We calculate the Fermi velocities of 12 crystals of space group R-3m with MS2, using VASP 6.6.1, and collect the results in the table below. A relaxation with r2SCAN precedes these calculations and fixes the structures. The mean atomic mass does not come from the calculations. It follows from the formula.

```
crystal  mean Fermi velocity (×10⁵ m/s)  mean atomic mass (u)
Ag                                 12.9                   108
CuSbTe2                             8.5                   110
CuBiTe2                             6.7                   132
TiMoN2                              5.4                    43
WMoN2                               5.1                    77
TaW                                 5.0                   182
GeSn                                4.9                    96
NbW                                 4.9                   138
ZrMoN2                              4.8                    54
TiVC2                               4.3                    31
RuMoN2                              4.1                    56
TiW                                 3.8                   116
```

Among the crystals, Ag reaches the highest Fermi velocity with 12.9 ×10⁵ m/s, while TiW shows the lowest Fermi velocity with 3.8 ×10⁵ m/s. We find no clear connection between the mean atomic mass and the Fermi velocity here. The mean atomic mass barely separates Ag (108 u) from CuSbTe2 (110 u), while the Fermi velocity does: 12.9 ×10⁵ m/s against 8.5 ×10⁵ m/s.